Sheets that contain oxygen: electron affinity, mean nearest-neighbour distance, band gap and energy above the bulk

The following table holds calculated electron affinity, mean nearest-neighbour distance, band gap and energy above the bulk for 10 sheets that contain oxygen. We run all calculations with PBE+D3(BJ) in VASP.

```
crystal          form  electron affinity (eV)  mean nearest-neighbour distance (Å)  band gap (eV)  energy above the bulk (J/m²)
PtO2         3 layers                    5.51                                 2.05           1.44                           0.5
Li4I2O   single layer                    1.49                                 2.18           4.50                           0.4
WO2          2 layers                    4.99                                 2.05           1.23                           0.5
MnC2O6       2 layers                    6.74                                 1.36           1.70                           0.1
LaIO         2 layers                    3.18                                 2.75           3.28                           0.3
HfO2         3 layers                    3.16                                 2.10           4.68                           0.4
BiClO    single layer                    4.64                                 2.57           2.79                           0.4
Ti2CO2       3 layers                    5.76                                 1.88           0.94                           0.6
NiO2         2 layers                    7.01                                 1.88           1.00                           0.3
NiPtO4   single layer                    6.79                                 1.93           0.54                           0.4
```

At the top of the range for band gap stands HfO2 with 4.68 eV. At the bottom stands NiPtO4 with 0.54 eV. Most crystals that have a larger band gap show a smaller electron affinity. Compare MnC2O6 with WO2: MnC2O6 has the larger band gap, 1.70 eV against 1.23 eV, while its electron affinity of 6.74 eV is larger than the 4.99 eV of WO2.